Band gaps of crystals of space group R-3m, as calculated

For 10 crystals of space group R-3m we calculated the band gaps with WC in GPAW, and the table collects the results. The crystal structures were relaxed beforehand with r2SCAN, and these calculations start from those structures. The mean atomic mass is not a calculated result. It follows directly from the formula.

| crystal | band gap (eV) | mean atomic mass (u) |
|---|---|---|
| ZrHfO4 | 3.4 | 55.62 |
| Rb2CdSeSO6 | 3.2 | 44.58 |
| Rb3Ag3As2 | 1.3 | 91.23 |
| K3Ag3As2 | 1.1 | 73.84 |
| Pb2SeS | 0.3 | 131.36 |
| Na3Ag3As2 | 0.2 | 67.80 |
| HfNiSi4 | 0.0 | 58.25 |
| TiVN2 | 0.0 | 31.71 |
| CuSbTe2 | 0.0 | 110.13 |
| FePdSi4 | 0.0 | 45.77 |

Here is a nice series: Na3Ag3As2 0.2 eV, K3Ag3As2 1.1 eV, Rb3Ag3As2 1.3 eV. One element moves down its group, and the band gap grows with each step. Knowing the mean atomic mass of a crystal here doesn't let you guess its band gap. There is no clear pattern between them.